### Table of change in volume per atom and distance to the site's neighbours for point defects in crystals that contain copper

For each of 12 point defects in crystals that contain copper the table gives change in volume per atom and distance to the site's neighbours from PBEsol calculations run in VASP.

```
crystal    crystal structure                                                                defect  change in volume (%)  mean distance to neighbours (Å)
CuSe2                   Pa-3                                            Co-doped, cell of 24 atoms                -1.855                            2.380
CdCu2SnS4              I-42m                                            Ga-doped, cell of 32 atoms                -1.748                            2.297
BaCu2S2               I4/mmm                                            Sr-doped, cell of 25 atoms                -1.197                            3.171
MgCu               CsCl type                                            Al-doped, cell of 32 atoms                -1.048                            2.584
Cu2Sb                 P4/nmm                                            Fe-doped, cell of 24 atoms                -0.396                            2.664
Al9CuAg2              P4/mmm                                            Zn-doped, cell of 48 atoms                -0.314                            2.823
Cu                       hcp  In-doped, +1.5% biaxial strain in the (0001) plane, cell of 36 atoms                 0.892                            2.619
Ti2GaCuO6                 R3                                            Pd-doped, cell of 40 atoms                 1.252                            2.174
CuBi2                 I4/mcm                                            Ag-doped, cell of 24 atoms                 1.432                            3.058
Ti3Al2Cu2               I4mm                                                                25% Pt                 1.616                            2.728
CuBiSeO               P4/nmm                                            Sb-doped, cell of 32 atoms                 2.143                            2.582
Al2NiCu               P4/mmm                                                                25% Au                 3.152                            2.648
```

Of all entries, Al2NiCu with 25% Au reaches the largest change in volume per atom, 3.152 %, while Co-doped CuSe2 has the smallest change in volume per atom, -1.855 %. A plot of change in volume per atom against distance to the site's neighbours for these crystals would show scatter rather than a trend. Averaged over the 3 crystals that contain aluminium, the change in volume per atom is 1.485 %, against -0.058 % for the rest.